## Outward shift of the neighbours, maximum shift of a host atom and defect formation energy for a set of point defects in crystals that contain gallium

Calculations with SevenNet-l3i5 in SevenNet 0.13.0 gave the outward shift of the neighbours, maximum shift of a host atom and defect formation energy of 10 point defects in crystals that contain gallium, which are collected in this table.

```json
[
  {"crystal": "Al5GaP6", "crystal structure": "Cm", "defect": "Ga-on-Al antisite (site 3 of 5), cell of 48 atoms", "mean outward shift of neighbours (Å)": 0.017, "max. shift of a host atom (Å)": 0.02, "defect formation energy (eV)": 0.442},
  {"crystal": "Sc3Al4GaN8", "crystal structure": "Cm", "defect": "N vacancy (site 4 of 8), cell of 31 atoms", "mean outward shift of neighbours (Å)": -0.018, "max. shift of a host atom (Å)": 0.07, "defect formation energy (eV)": 4.527},
  {"crystal": "MnGaCo2", "crystal structure": "Heusler", "defect": "Co vacancy, cell of 31 atoms", "mean outward shift of neighbours (Å)": -0.051, "max. shift of a host atom (Å)": 0.09, "defect formation energy (eV)": 0.879},
  {"crystal": "Ga3InSb2As2", "crystal structure": "Amm2", "defect": "Sb-on-As antisite, cell of 32 atoms", "mean outward shift of neighbours (Å)": 0.120, "max. shift of a host atom (Å)": 0.15, "defect formation energy (eV)": 0.361},
  {"crystal": "Ga7Pd3", "crystal structure": "Im-3m", "defect": "Ga-on-Pd antisite, cell of 40 atoms", "mean outward shift of neighbours (Å)": 0.077, "max. shift of a host atom (Å)": 0.16, "defect formation energy (eV)": -0.028},
  {"crystal": "Al2Ga3As5", "crystal structure": "R3m", "defect": "Ga vacancy (site 2 of 3), cell of 39 atoms", "mean outward shift of neighbours (Å)": -0.263, "max. shift of a host atom (Å)": 0.28, "defect formation energy (eV)": 2.069},
  {"crystal": "Ti3Be2Ga", "crystal structure": "P-3m1", "defect": "Be-on-Ti antisite (next to 6 Be, 2 Ga and 6 Ti), cell of 36 atoms", "mean outward shift of neighbours (Å)": -0.075, "max. shift of a host atom (Å)": 0.30, "defect formation energy (eV)": 0.820},
  {"crystal": "AlGaIn4As6", "crystal structure": "Cm", "defect": "In vacancy (site 2 of 2), cell of 35 atoms", "mean outward shift of neighbours (Å)": -0.323, "max. shift of a host atom (Å)": 0.38, "defect formation energy (eV)": 1.788},
  {"crystal": "AlGa4As2P3", "crystal structure": "Imm2", "defect": "P vacancy (next to 2 Al and 2 Ga), cell of 29 atoms", "mean outward shift of neighbours (Å)": -0.126, "max. shift of a host atom (Å)": 0.42, "defect formation energy (eV)": 3.314},
  {"crystal": "GaAl3As4", "crystal structure": "Amm2", "defect": "As vacancy (next to 4 Al), cell of 31 atoms", "mean outward shift of neighbours (Å)": -0.347, "max. shift of a host atom (Å)": 0.44, "defect formation energy (eV)": 3.605}
]
```

In most cases, a larger outward shift of the neighbours went with a lower defect formation energy. The N vacancy in Sc3Al4GaN8 and the In vacancy in AlGaIn4As6 went against this. With an outward shift of the neighbours of -0.018 Å, the N vacancy in Sc3Al4GaN8 exceeded the In vacancy in AlGaIn4As6, at -0.323 Å, yet the defect formation energy of the N vacancy in Sc3Al4GaN8 was 4.527 eV and thus higher than the 1.788 eV of the In vacancy in AlGaIn4As6.

Only neutral defects were considered, and their energies assumed exchange of atoms with the pure elements.